### Results for films with (11-20) faces that contain sulfur: electron affinity, ionisation energy and band gap

This table gives the electron affinity, ionisation energy and band gap for 14 films with (11-20) faces that contain sulfur. The values come from calculations with PBE0@PBE, done in GPAW. All structures had first been relaxed with PBE.

```
crystal            crystal structure    film  electron affinity (eV)  ionisation energy (eV)  band gap (eV)
MgZnSeS(11-20)                  P3m1   8.1 Å                    2.96                   7.268           4.30
Zn3TeSeS(11-20)                 P3m1   4.1 Å                    2.64                   6.845           4.20
MgPbSeS(11-20)                   R3m   4.0 Å                    2.28                   6.300           4.02
Mg3TeSeS(11-20)                 P3m1   6.4 Å                    2.73                   6.537           3.81
ZnCdSeS(11-20)                  P3m1   6.2 Å                    3.39                   7.066           3.68
NaYS2(11-20)                    R-3m   6.0 Å                    1.95                   5.595           3.64
ZnCd2SeS2(11-20)                P3m1   6.2 Å                    3.50                   6.887           3.38
Zn3CdSe2S2(11-20)               P3m1  10.0 Å                    3.46                   6.772           3.31
CdPbSeS(11-20)                   R3m  10.6 Å                    3.11                   6.149           3.04
CdHgS2(11-20)                    R3m   8.4 Å                    4.19                   6.807           2.62
SnPbTeS(11-20)                   R3m   4.4 Å                    3.01                   5.426           2.42
AgBiS2(11-20)                   R-3m   8.1 Å                    3.32                   5.678           2.35
SnPbSeS(11-20)                   R3m   8.5 Å                    3.00                   5.197           2.19
Al2CS(11-20)                     R3m   8.6 Å                    3.43                   5.536           2.11
```

- The ionisation energy and the band gap tend to rise together. Where the ionisation energy is higher, the band gap is mostly larger too.
- ZnCd2SeS2(11-20) and MgPbSeS(11-20) go against this tendency. The ionisation energy of ZnCd2SeS2(11-20) is higher, 6.887 eV against 6.300 eV. Yet its band gap is smaller, 3.38 eV against 4.02 eV.
- The tendency also fails for CdHgS2(11-20) and NaYS2(11-20). Of the two, CdHgS2(11-20) has the higher ionisation energy, 6.807 eV against 5.595 eV. Even so, its band gap of 2.62 eV is smaller than the value of 3.64 eV for NaYS2(11-20).
- The mean band gap is 4.04 eV for the 3 crystals that contain magnesium. It is 2.99 eV for the remaining crystals.
- The band gap ranges from 2.11 eV for Al2CS(11-20) to 4.30 eV for MgZnSeS(11-20).
- The ionisation energy is almost equal for Zn3TeSeS(11-20) (6.845 eV) and Zn3CdSe2S2(11-20) (6.772 eV). The band gap, however, is 4.20 eV for Zn3TeSeS(11-20) and 3.31 eV for Zn3CdSe2S2(11-20).